Table of density of states near the Fermi level and net spin moment per atom for crystals of space group Cm

The table lists the density of states near the Fermi level and net spin moment per atom of 8 crystals of space group Cm, calculated with PBE in SIESTA 5.4.2. The geometries come from a prior relaxation with PBEsol. The formula alone determines the mean atomic mass given in the table.

```
crystal    mean atomic mass (u)  DOS within 0.2 eV of the Fermi level (states/eV per atom)  net moment per atom (μB)
Fe2Ni2Pt                   84.8                                                       0.86                     1.407
CdCo4O5                    42.8                                                       0.91                     1.093
VMnAg5                     92.2                                                       0.75                     0.974
CoNiPt2                   126.9                                                       1.14                     0.817
LaTi2RuO6                  43.2                                                       0.23                     0.300
CoRu                       80.0                                                       1.26                     0.231
CrW2MoN4                   71.5                                                       0.56                     0.215
CdCu4O5                    44.7                                                       0.96                     0.001
```

In this table, mean atomic mass and net spin moment per atom show no clear relation. Compare CdCo4O5 and LaTi2RuO6: mean atomic mass 42.8 u and 43.2 u, net spin moment per atom 1.093 μB and 0.300 μB. Similar in one, clearly apart in the other. The largest net spin moment per atom in the table belongs to Fe2Ni2Pt (1.407 μB), the smallest to CdCu4O5 (0.001 μB).